Calculations with rSCAN in GPAW give the band gaps shown here. The set holds 12 crystals of space group P3m1 that contain nitrogen. All structures come from an earlier relaxation with PBE. The formula fixes the mean atomic mass. It is not an output of the calculations.

```
crystal    band gap (eV)  mean atomic mass (u)
RuW3N4             0.000                 88.58
Ga2AsN             0.000                 57.09
ScGaIn2N4          1.145                 50.04
YScInN3            1.587                 48.45
InAlN2             1.262                 42.45
InBN2              1.031                 38.41
Ga3AlN4            2.728                 36.52
ScGaN2             2.498                 35.67
Al5InP3N3          0.000                 32.06
GaAlN2             3.318                 31.18
Al2GaN3            3.408                 27.62
Al4InBN6           1.624                 26.47
```

There is a tendency here. Crystals with a larger band gap mostly show a lower mean atomic mass. YScInN3 goes against this. Its band gap is larger than that of Al5InP3N3, 1.587 eV against 0.000 eV. Yet its mean atomic mass is higher: 48.45 u against 32.06 u.